Density of states at the Fermi level, formation energy and density of crystals that contain germanium

The data set covers 6 crystals that contain germanium. For each of them the table gives the density of states at the Fermi level, formation energy and density, calculated with r2SCAN in VASP.

| crystal | DOS at the Fermi level (states/eV per atom) | formation energy (eV/atom) | density (g/cm³) |
|---|---|---|---|
| Si2GeC (P-4m2) | 0.097 | 0.29 | 3.86 |
| Ge7Sn (P-43m) | 0.004 | 0.03 | 5.34 |
| Ge7C (P-43m) | 0.080 | 0.31 | 5.44 |
| GeSn (R-3m) | 0.121 | 0.13 | 5.45 |
| GeSn (zinc blende) | 0.004 | 0.03 | 5.52 |
| TaGe (zinc blende) | 0.681 | 0.98 | 8.54 |

On the whole, a higher formation energy goes with a higher density of states at the Fermi level in this table. This does not hold for Ge7C and GeSn (R-3m): Ge7C has the higher formation energy of the two, 0.31 eV/atom against 0.13 eV/atom, and still the lower density of states at the Fermi level, 0.080 states/eV per atom against 0.121 states/eV per atom. I split the table into the 3 crystals that contain tin and the others. The mean density of states at the Fermi level is 0.043 states/eV per atom for the first group and 0.286 states/eV per atom for the second.